The table lists the formation energy and mean nearest-neighbour distance of 10 crystals that contain molybdenum, calculated with PET-OMAD-S in UPET 0.3.1.

| crystal | structure | formation energy (eV/atom) | mean nearest-neighbour distance (Å) |
|---|---|---|---|
| ZrHfTi2MoN5 | Cm | -1.61 | 2.121 |
| TiMoN2 | P4/mmm | -1.10 | 2.123 |
| ZrNb2Mo3N6 | P3m1 | -0.93 | 2.184 |
| Nb2MoB6 | R-3m | -0.63 | 1.978 |
| TiWMo2Si8 | I-4m2 | -0.54 | 2.601 |
| ZrMoC2 | R-3m | -0.49 | 2.221 |
| Mo3B2 | P4/mbm | -0.43 | 2.187 |
| GaMo2C | P6_3/mmc | -0.19 | 2.260 |
| Ru11Mo | R32 | -0.01 | 2.631 |
| W2Mo3 | C2/m | 0.00 | 2.716 |

With 2.716 Å, W2Mo3 has the largest mean nearest-neighbour distance in the table, while Nb2MoB6 has the smallest, 1.978 Å. Crystals with a larger mean nearest-neighbour distance mostly also have a higher formation energy. The trend is broken by TiMoN2 and Nb2MoB6. With 2.123 Å, TiMoN2 has a larger mean nearest-neighbour distance than Nb2MoB6 with 1.978 Å, but the formation energy of TiMoN2 (-1.10 eV/atom) is lower than that of Nb2MoB6 (-0.63 eV/atom).